# Elastic constant C33, elastic constant C44 and minimum optical phonon frequency for a set of crystals that contain copper

Below are the elastic constant C33, elastic constant C44 and minimum optical phonon frequency of 18 crystals that contain copper. All values were calculated with PET-OMat-S, using UPET.

```
crystal     structure  C33 (GPa)  C44 (GPa)  min. optical phonon at Γ (cm⁻¹)
NiCuMo           P3m1      308.2       65.9                           100.47
CoCu          WC type      294.9       48.8                           110.89
NiCu3Pt2        P-3m1      292.4       54.3                            40.56
AlCuRh           P3m1      289.4       50.3                            93.08
AlNi2Cu2         R-3m      284.9       58.1                            81.73
Al2NiCu         P-6m2      278.0       87.2                           121.44
Cu4Ru            R-3m      269.3       55.6                            65.85
CuO          wurtzite      237.8       14.8                            63.39
Co3Cu3Sn2        R-3m      206.3       14.9                            34.42
Al3NiCuRu        P4mm      205.2      100.1                           118.79
MnFeNi3Cu3      P-4m2      198.7       95.2                           132.58
Al3CoCu2       P4/mmm      169.5       97.4                           118.19
FeCuSi4          R-3m      161.4       52.4                           112.15
Al3NiCu2       P4/mmm      151.9       87.3                           117.81
Sc2V2CuPt      P4/mmm      112.8       62.1                            72.41
Li4CuAgBi2        R3m       89.1       13.4                            31.99
CuAuI2           P3m1       67.2       11.2                            21.84
K4CuAs2          R-3m       36.1        5.3                            42.77
```

In most cases, a crystal whose elastic constant C44 is higher also has a higher minimum optical phonon frequency. Compare Cu4Ru with CoCu: the elastic constant C44 is 55.6 GPa and 48.8 GPa, so Cu4Ru has the higher elastic constant C44. The minimum optical phonon frequency of Cu4Ru (65.85 cm⁻¹) is nevertheless lower than that of CoCu (110.89 cm⁻¹).